## Table: band gap, volume per atom and density of crystals that contain zinc

This table holds the calculated band gap, volume per atom and density of 15 crystals that contain zinc. The calculations were done in GPAW at the revPBE level. Keep in mind that calculations like these don't show whether all of these crystals can actually be made. Some of them exist only on paper.

| crystal | structure | band gap (eV) | volume per atom (Å³) | density (g/cm³) |
|---|---|---|---|---|
| ZnCu2 | I4/mmm | 0.00 | 13.07 | 8.2 |
| Y2ZnHg | Heusler | 0.00 | 25.10 | 7.3 |
| YZn | CsCl type | 0.00 | 23.39 | 5.5 |
| ZrZn2Al | P4/mmm | 0.00 | 17.14 | 6.0 |
| Hf2ZnSi | P4/mmm | 0.00 | 18.23 | 10.3 |
| ZnCd3O4 | P-43m | 0.00 | 15.98 | 6.1 |
| ZnGeN2 | R3m | 0.00 | 12.22 | 5.6 |
| ZnCdTeSe | Pmm2 | 0.53 | 30.29 | 5.3 |
| ZnCdTe2 | P-4m2 | 0.75 | 33.52 | 5.4 |
| ZnCdSe2 | P-4m2 | 0.76 | 27.18 | 5.1 |
| ZnCdSeS | Pmm2 | 0.94 | 25.30 | 4.7 |
| ZnGeP2 | I-42d | 1.11 | 20.97 | 4.0 |
| Zn2SiGeP4 | I-4 | 1.23 | 20.35 | 3.6 |
| MgZnO2 | P3m1 | 1.75 | 12.58 | 4.0 |
| MgZnO2 | R-3m | 2.35 | 10.11 | 5.0 |

Averaged over the 3 crystals that contain oxygen, the band gap is 1.37 eV. For the remaining crystals the mean is 0.44 eV. The band gap and the density tend to move in opposite directions: where the band gap is larger, the density is usually lower. MgZnO2 (R-3m) and ZnGeP2 go against this tendency. With a band gap of 2.35 eV, MgZnO2 (R-3m) is above ZnGeP2 (1.11 eV), while the density of MgZnO2 (R-3m), 5.0 g/cm³, is higher than that of ZnGeP2, 4.0 g/cm³.